**Calculated distance to the site's neighbours and change in volume per atom of point defects in crystals that contain lead**

r2SCAN calculations performed in VASP 6.6.1 provide the distance to the site's neighbours and change in volume per atom of the 13 point defects in crystals that contain lead collected here.

| crystal | crystal structure | defect | mean distance to neighbours (Å) | change in volume (%) |
|---|---|---|---|---|
| PbO2 | rutile | Se-doped, cell of 24 atoms | 2.62 | 5.53 |
| PbTe | rock salt | Ru-doped, cell of 32 atoms | 2.79 | −1.97 |
| Mg2Pb | antifluorite | 6.25% Al | 2.84 | −0.41 |
| CdPb3S4 | Pmmm | 8.33% Sb | 2.85 | −0.10 |
| NbPbO3 | cubic perovskite | Al-doped, cell of 40 atoms | 2.91 | −0.48 |
| MgSn2Pb3Se6 | P3m1 | 16.7% Sb | 2.92 | −0.50 |
| Sn4PbSe5 | I4/mmm | 4% As | 2.93 | −0.20 |
| Pb2SeS | R-3m | 25% P | 2.94 | −1.50 |
| Nb3Pb | Pm-3n | Bi-doped, cell of 32 atoms | 3.01 | 0.09 |
| PbSe | rock salt | S-doped, cell of 32 atoms | 3.04 | −0.60 |
| La3In8Pb | Pmmm | 12.5% Cd | 3.36 | −0.31 |
| Au2Pb | cubic Laves | Bi-doped, cell of 24 atoms | 3.37 | 0.00 |
| SrYPb6 | Fm-3m | Sn-doped, cell of 32 atoms | 3.45 | −0.31 |

With 5.53 %, Se-doped PbO2 has the largest change in volume per atom of all entries, whereas the change in volume per atom of Ru-doped PbTe, −1.97 %, is the smallest. A comparison of the change in volume per atom and distance to the site's neighbours columns reveals no consistent trend.